### Calculated density and mean nearest-neighbour distance of crystals of four elements

Below are 11 crystals of four elements. Their density and mean nearest-neighbour distance were calculated with PET-MAD-S 1.6. The program was UPET. Note the difference between the columns. The mean atomic mass follows from the formula, not from the calculations.

```
crystal      structure  density (g/cm³)  mean atomic mass (u)  mean nearest-neighbour distance (Å)
MgCdHgTe3         Imm2             5.73                 120.0                                2.816
SrIn2SbP        P6_3mc             5.17                  94.0                                2.839
Ga2In2SbAs3         Pm             5.52                  89.5                                2.531
Ge4As2IBr           Cm             5.38                  80.9                                2.732
AlGa3In2As6       P31m             5.13                  76.3                                2.480
NaLaHf2O6        Fm-3m             7.48                  61.5                                2.213
AlIn3P2N2         Cmm2             5.12                  57.7                                2.162
FeNiP2Br2           Pm             5.39                  56.0                                2.279
Al4Se2SI            Cm             2.92                  53.1                                2.458
AlAgW2O8          P2/c             7.59                  52.5                                1.863
Ti3NbAl2N2        P3m1             4.94                  39.8                                2.274
```

The mean nearest-neighbour distance and the mean atomic mass tend to rise together. There may be exceptions. The tendency does not hold for Al4Se2SI and NaLaHf2O6. The mean nearest-neighbour distance of Al4Se2SI is 2.458 Å, that of NaLaHf2O6 is 2.213 Å. The mean atomic mass of Al4Se2SI is 53.1 u, that of NaLaHf2O6 is 61.5 u, so it is lower for Al4Se2SI. Ti3NbAl2N2 and AlIn3P2N2 also depart from the tendency: Ti3NbAl2N2 has the larger mean nearest-neighbour distance (2.274 Å against 2.162 Å), yet its mean atomic mass is lower (39.8 u against 57.7 u).